### Overview of elastic constant C13, Young's modulus and elastic constant C33 for crystals that contain vanadium

Below are 9 crystals that contain vanadium with their elastic constant C13, Young's modulus and elastic constant C33, as calculated in UPET with PET-OMat-S.

| crystal | C13 (GPa) | Young's modulus (GPa) | C33 (GPa) |
|---|---|---|---|
| Sc7V (P-6m2) | 34.7 | 54.5 | 96.0 |
| Ti3VO8 (P-4m2) | 131.4 | 80.4 | 187.4 |
| Ti2V2CN (I-4m2) | 76.5 | 180.9 | 193.4 |
| VCoSi4 (R-3m) | 91.4 | 169.0 | 274.1 |
| VCr3Si4 (R3) | 108.4 | 260.1 | 321.0 |
| NbVWSi6 (I4mm) | 98.4 | 309.0 | 369.2 |
| ZrTiVN3 (P3m1) | 195.1 | 323.9 | 389.6 |
| VCo6Ge6 (P6/mmm) | 100.5 | 238.2 | 399.8 |
| VW2N3 (P-6) | 183.5 | 274.0 | 633.5 |

ZrTiVN3 comes out with the highest Young's modulus, at 323.9 GPa, while Sc7V has the lowest Young's modulus, at 54.5 GPa. On the whole, the elastic constant C33 and the Young's modulus go up together: a higher elastic constant C33 tends to come with a higher Young's modulus. The trend breaks for VCo6Ge6 and NbVWSi6. VCo6Ge6 has an elastic constant C33 of 399.8 GPa and NbVWSi6 one of 369.2 GPa, yet the Young's modulus is 238.2 GPa for VCo6Ge6 and 309.0 GPa for NbVWSi6, so lower for VCo6Ge6. We see this again for VW2N3 compared with ZrTiVN3: the elastic constant C33 is 633.5 GPa for VW2N3 and 389.6 GPa for ZrTiVN3, so VW2N3 has the higher elastic constant C33, but the Young's modulus of VW2N3 is lower at 274.0 GPa versus 323.9 GPa.